Crystals of space group Cm: calculated density of states near the Fermi level and Fermi velocity

The table that follows reports the density of states near the Fermi level and Fermi velocity of 6 crystals of space group Cm, each calculated with r2SCAN in VASP 6.6.1.

| crystal | DOS within 0.2 eV of the Fermi level (states/eV per atom) | mean Fermi velocity (×10⁵ m/s) |
|---|---|---|
| B2SbN | 0.2 | 7.2 |
| AlCuAg2 | 0.3 | 10.7 |
| AlBSb2 | 0.3 | 8.1 |
| GaAgTeSe | 0.4 | 6.7 |
| GaAlSb2 | 0.4 | 9.8 |
| InAlSb2 | 0.4 | 9.2 |

The data give no clear sign that the Fermi velocity depends on the density of states near the Fermi level in this set. The values of the Fermi velocity span from 6.7 ×10⁵ m/s, found for GaAgTeSe, to 10.7 ×10⁵ m/s, found for AlCuAg2.